Work function and density of states near the Fermi level of films that contain silicon

The values in the following table are the work function and density of states near the Fermi level of 6 films that contain silicon. I obtained them from HISS calculations carried out in the unnamed code. The structures used here had been relaxed beforehand with r2SCAN, not with the method of the calculations themselves.

```
crystal	crystal structure	film	work function (eV)	DOS within 0.2 eV of the Fermi level (states/eV per atom)
Hf2Si(100)	I4/mcm	6.5 Å	2.74	0.4
Zr3Ti3SiGe2(10-10)	P-62m	18.2 Å	3.47	0.5
TiRu2Si(110)	Heusler	6.3 Å	4.37	0.3
VSi2(11-20)	P6_222	9.8 Å	4.48	0.3
FeSi(110)	CsCl type	17.4 Å	4.77	0.1
NbWSi2C4(11-20)	P3m1	7.8 Å	4.16	0.2
```

The density of states near the Fermi level ranges from 0.1 states/eV per atom for FeSi(110) to 0.5 states/eV per atom for Zr3Ti3SiGe2(10-10). Where one crystal has a larger work function than another, its density of states near the Fermi level is usually lower. VSi2(11-20) has a larger work function than NbWSi2C4(11-20) (4.48 eV against 4.16 eV), yet its density of states near the Fermi level is higher: 0.3 states/eV per atom against 0.2 states/eV per atom.